**Distance to the site's neighbours and change in volume per atom across magnesium-doped crystals**

The table below lists the distance to the site's neighbours and change in volume per atom of 20 magnesium-doped crystals, all calculated with PET-OMat-S in UPET 0.3.1.

```
crystal	crystal structure	defect	mean distance to neighbours (Å)	change in volume (%)
GaBO3	R-3c	Mg-doped, cell of 40 atoms	2.11	1.42
GaInP2	P-4m2	Mg-doped, cell of 32 atoms	2.52	-0.39
GaBP2	R3m	Mg-doped, cell of 28 atoms	2.38	0.52
LiH	rock salt	Mg-doped, cell of 54 atoms	1.97	2.14
Si9Ge	R3m	Mg-doped, cell of 40 atoms	2.57	1.45
Ti	hcp	Mg-doped, cell of 36 atoms	2.95	0.56
ZrHfTi2Si8	Cm	Mg-doped, cell of 24 atoms	2.75	1.72
Cd5HgSe5S	R3	Mg-doped, cell of 24 atoms	2.59	-0.93
AlN	wurtzite	Mg-doped, −0.5% biaxial strain in the (0001) plane, cell of 36 atoms	2.03	0.51
AlGa3As2N2	P3m1	Mg-doped, cell of 32 atoms	2.00	-0.22
TiB	Pnma	Mg-doped, cell of 32 atoms	2.45	0.63
LiAlS2	R3m	Mg-doped, cell of 28 atoms	2.50	1.23
AlInAsP	Pmm2	Mg-doped, cell of 32 atoms	2.57	1.16
Zn2SeS	P3m1	Mg-doped, cell of 32 atoms	2.49	0.84
PbSe	rock salt	Mg-doped, cell of 32 atoms	2.91	-1.86
Ga2InAs2P	P3m1	Mg-doped, cell of 24 atoms	2.56	1.00
CdSe	zinc blende	Mg-doped, cell of 32 atoms	2.61	-0.68
AlInSbP	Pmm2	Mg-doped, cell of 32 atoms	2.67	0.81
Si4Ge2C	Cm	Mg-doped, cell of 28 atoms	2.14	1.56
Al4BAs5	R3m	Mg-doped, cell of 30 atoms	2.55	0.89
```

- Mg-doped Ti has the largest distance to the site's neighbours in the table (2.95 Å), and Mg-doped LiH has the smallest distance to the site's neighbours (1.97 Å).
- There's no clear trend linking the change in volume per atom to the distance to the site's neighbours among these crystals.
- A similar distance to the site's neighbours doesn't mean a similar change in volume per atom here. Mg-doped Cd5HgSe5S and Mg-doped AlInAsP have 2.59 Å and 2.57 Å, but −0.93 % and 1.16 %.
- Split the table by whether the crystals contain titanium: the 3 that do average 2.72 Å in distance to the site's neighbours, the others 2.42 Å.